Computed Fermi velocity, maximum zone-centre phonon frequency without LO shift and band gap: crystals that contain strontium

The table lists the Fermi velocity, maximum zone-centre phonon frequency without LO shift and band gap of 8 crystals that contain strontium, as calculated with PBE in CP2K.

| crystal | mean Fermi velocity (×10⁵ m/s) | max. phonon at Γ, no LO shift (cm⁻¹) | band gap (eV) |
|---|---|---|---|
| SrTiN2 (P-6m2) | 2.26 | 617.30 | 0.000 |
| SrSi2 (P6/mmm) | 6.02 | 376.45 | 0.000 |
| SrLi (CsCl type) | 5.05 | 226.28 | 0.000 |
| SrZrAs2 (R-3m) | 5.59 | 199.77 | 0.000 |
| SrPtSb (P-6m2) | 5.98 | 181.61 | 0.000 |
| SrZrSb2 (R-3m) | 5.76 | 171.15 | 0.000 |
| SrCa (P4/mmm) | 2.97 | 138.47 | 0.000 |
| SrCd (CsCl type) | 5.73 | 91.77 | 0.000 |

The maximum zone-centre phonon frequency without LO shift of SrTiN2, 617.30 cm⁻¹, is the highest value in the table. At the other end, 91.77 cm⁻¹ is obtained for SrCd. Between Fermi velocity and maximum zone-centre phonon frequency without LO shift, no clear connection can be made out for these crystals.